Calculated defect formation energy, outward shift of the neighbours and maximum shift of a host atom for point defects in crystals that contain germanium

Here are defect formation energy, outward shift of the neighbours and maximum shift of a host atom for 12 point defects in crystals that contain germanium. All values come from PET-MAD-S 1.6 calculations run in UPET.

| crystal | crystal structure | defect | defect formation energy (eV) | mean outward shift of neighbours (Å) | max. shift of a host atom (Å) |
|---|---|---|---|---|---|
| Si4Ge | Imm2 | Si vacancy (site 2 of 5), cell of 29 atoms | 3.9 | -0.3 | 0.49 |
| Si3GeSn | R3m | Si vacancy (site 5 of 6), cell of 29 atoms | 3.6 | -0.1 | 0.44 |
| WMoSi2Ge2 | Cmmm | Ge vacancy, cell of 35 atoms | 0.9 | -0.1 | 0.22 |
| WSiGe | Cmcm | W vacancy, cell of 35 atoms | 2.6 | 0.0 | 0.22 |
| Zr5TaGe4 | P4/m | Zr vacancy (6-fold site), cell of 29 atoms | 3.5 | -0.1 | 0.18 |
| Ge3Sn | P3m1 | Ge-on-Sn antisite (site 1 of 2), cell of 32 atoms | -0.4 | -0.1 | 0.17 |
| W3Si5Ge | Cm | Si vacancy (site 2 of 5), cell of 26 atoms | 1.8 | 0.0 | 0.16 |
| Ge | Pm-3m | Ge vacancy, cell of 31 atoms | 0.6 | 0.2 | 0.15 |
| Cu2GeSe3 | Cc | Cu vacancy (site 1 of 2), cell of 35 atoms | 0.2 | -0.1 | 0.13 |
| Ge7Sn | R3m | Sn-on-Ge antisite (site 6 of 7), cell of 32 atoms | 0.2 | 0.1 | 0.13 |
| GeSb2Te3Se | – | Te-on-Se antisite, sheet, cell of 28 atoms | 0.1 | 0.1 | 0.11 |
| Si3Ge | R3m | Si-on-Ge antisite (site 1 of 2), cell of 32 atoms | 0.0 | 0.0 | 0.04 |

The maximum shift of a host atom of the Si vacancy in Si4Ge is largest in the table at 0.49 Å, while that of the Si-on-Ge antisite in Si3Ge is smallest at 0.04 Å. In most cases the crystal with the higher defect formation energy also has the larger maximum shift of a host atom. Not every pair follows it. For the Cu vacancy in Cu2GeSe3 the defect formation energy is 0.2 eV and for the Ge-on-Sn antisite in Ge3Sn it is -0.4 eV, but the maximum shift of a host atom of the Cu vacancy in Cu2GeSe3 (0.13 Å) is smaller than that of the Ge-on-Sn antisite in Ge3Sn (0.17 Å).